### Crystals that contain germanium and their calculated formation energies

For 17 crystals that contain germanium, the table gives the formation energies as obtained from r2SCAN calculations carried out with GPAW 26.7.0. The column with the mean atomic mass is taken from the formula of each crystal rather than computed.

| crystal | structure | mean atomic mass (u) | formation energy (eV/atom) |
|---|---|---|---|
| Zr6TiGeO16 | C2 | 38.5 | -3.46 |
| MgGe2O5 | P-1 | 31.2 | -2.11 |
| SiGeSnO6 | P2 | 35.0 | -1.98 |
| LuGe3H3O6 | R3m | 37.8 | -1.45 |
| TiCu4GeS6 | Cm | 47.3 | -0.67 |
| SrGe2 | CdI2 type | 77.6 | -0.56 |
| Zr2Ti2Si5Ge3 | C2 | 53.0 | -0.47 |
| Cu4Hg2GeSnS8 | Amm2 | 68.9 | -0.40 |
| Ag2GePbSe4 | Ama2 | 101.4 | -0.35 |
| Ta3Si4Ge2 | Fmm2 | 88.9 | -0.28 |
| Ge3Se2S | Immm | 68.0 | -0.15 |
| Ge4Se3S | P4/mmm | 69.9 | -0.14 |
| Ge6SnPbTe8 | Cm | 111.4 | -0.11 |
| Ge4Bi3SbTe10 | Pm | 128.6 | -0.10 |
| GeSn | Pmma | 95.7 | 0.07 |
| GeSn3Pb3 | Cm | 150.1 | 0.12 |
| Si3GeSnC3 | Pmm2 | 39.0 | 0.23 |

On the whole, the formation energy is higher where the mean atomic mass is higher. Ag2GePbSe4 and Si3GeSnC3 go against this trend. Ag2GePbSe4 has the higher mean atomic mass of the two (101.4 u against 39.0 u), yet its formation energy, -0.35 eV/atom, is lower than that of Si3GeSnC3, 0.23 eV/atom.